### Maximum zone-centre phonon frequency without LO shift, bulk modulus and shear modulus of crystals that contain tin

Listed below are 10 crystals that contain tin. Their maximum zone-centre phonon frequency without LO shift, bulk modulus and shear modulus were calculated in VASP 6.6.1 with PBEsol.

```
crystal                max. phonon at Γ, no LO shift (cm⁻¹)  bulk modulus (GPa)  shear modulus (GPa)
TaIrSn (half-Heusler)                                 197.8                 200                   81
Cu2ZnSnS4 (I-42m)                                     342.7                  79                   30
Ba3SnO (Pm-3m)                                        164.6                  42                   28
LiCo2Sn (Heusler)                                     439.9                 143                   73
ZrSnSe4 (I-4)                                         266.4                  14                    6
Sn2CO6 (C2)                                          1028.2                  36                   15
Ge2SnTe2Se (P3m1)                                     173.1                  45                   31
ZrNiSn (half-Heusler)                                 231.0                 135                   80
Si7Sn (Pmm2)                                          495.9                  84                   54
ScCoSn (Fmmm)                                         242.4                 111                   23
```

Maximum zone-centre phonon frequency without LO shift is highest for Sn2CO6 (1028.2 cm⁻¹) and lowest for Ba3SnO (164.6 cm⁻¹). In this table, shear modulus does not follow maximum zone-centre phonon frequency without LO shift in any clear way.